Results for crystals that contain nickel: elastic constant C44, elastic constant C13, longitudinal speed of sound and elastic constant C33

Listed are 8 crystals that contain nickel with their elastic constant C44, elastic constant C13, longitudinal speed of sound and elastic constant C33, as calculated in UPET with PET-OMat-S.

```
crystal             C44 (GPa)  C13 (GPa)  longitudinal speed of sound (km/s)  C33 (GPa)
Co5Ni2Cu (P3m1)            68         90                               5.617        331
MnFeCo3Ni3 (P-4m2)        134        148                               5.651        225
Al3NiAg (P3m1)             61         58                               6.067        220
ZrNiGe (P6_3mc)            97         88                               5.694        203
Li2GaNi3 (R-3m)            43         57                               5.394        184
Ni6SbSe2 (I4mm)            43         96                               4.548        175
CdNi4HgO8 (I-4m2)          65        120                               5.027        166
Li4NiHg2Sn (R3m)           17         25                               3.143         81
```

The elastic constant C13 ranged from 25 GPa for Li4NiHg2Sn to 148 GPa for MnFeCo3Ni3. In most pairs of crystals, the one with the higher elastic constant C44 also had the higher elastic constant C13. Against this tendency, ZrNiGe had a higher elastic constant C44 than Ni6SbSe2 (97 GPa and 43 GPa) but a lower elastic constant C13 (88 GPa and 96 GPa).

Some of the crystals considered exist only on paper, and calculations of this kind do not show which of them can be made.